Calculations with MACE-MPA-0, carried out in MACE 0.3.16, gave the surface energy and mean nearest-neighbour distance of 17 films that contain molybdenum shown in the table.

```
crystal	crystal structure	film	surface energy (J/m²)	mean nearest-neighbour distance (Å)
WMoB2(100)	I-4m2	7.8 Å	3.5	2.065
ReMo4(100)	C2/m	19.1 Å	3.0	2.656
TiMo5(101)	P4/mmm	9.0 Å	3.1	2.628
Ni4Mo(110)	I4/m	8.1 Å	2.8	2.482
Ni2Mo(110)	Immm	6.3 Å	2.3	2.566
TaMo2(100)	Fmmm	7.9 Å	3.4	2.665
Ni6MoSi6(10-11)	P6/mmm	11.0 Å	1.9	2.339
WMoN2(100)	Imm2	7.2 Å	2.1	2.090
NbMo(100)	P2/m	6.5 Å	2.9	2.632
Al12Mo(001)	Im-3	3.8 Å	1.2	2.711
MoP(10-10)	NiAs type	8.3 Å	1.6	2.395
WMo3N2(100)	Imm2	8.4 Å	2.0	2.093
TaMoN2(100)	Imm2	7.2 Å	2.2	2.110
TiMoN2(11-20)	P-6m2	5.7 Å	2.2	2.028
Ta5CoMo4(110)	P4/mmm	9.0 Å	2.6	2.694
WMo2C3(11-20)	P-6m2	5.8 Å	3.4	2.099
Nb2Mo3(100)	C2/m	19.4 Å	3.0	2.708
```

Of the crystals in the table, Al12Mo(001) had the largest mean nearest-neighbour distance (2.711 Å) and TiMoN2(11-20) the smallest mean nearest-neighbour distance (2.028 Å). The mean nearest-neighbour distance and the surface energy did not show any consistent trend with respect to each other in this set. A similar mean nearest-neighbour distance did not imply a similar surface energy: Al12Mo(001) (2.711 Å) and Ta5CoMo4(110) (2.694 Å) had values of surface energy of 1.2 J/m² and 2.6 J/m², respectively.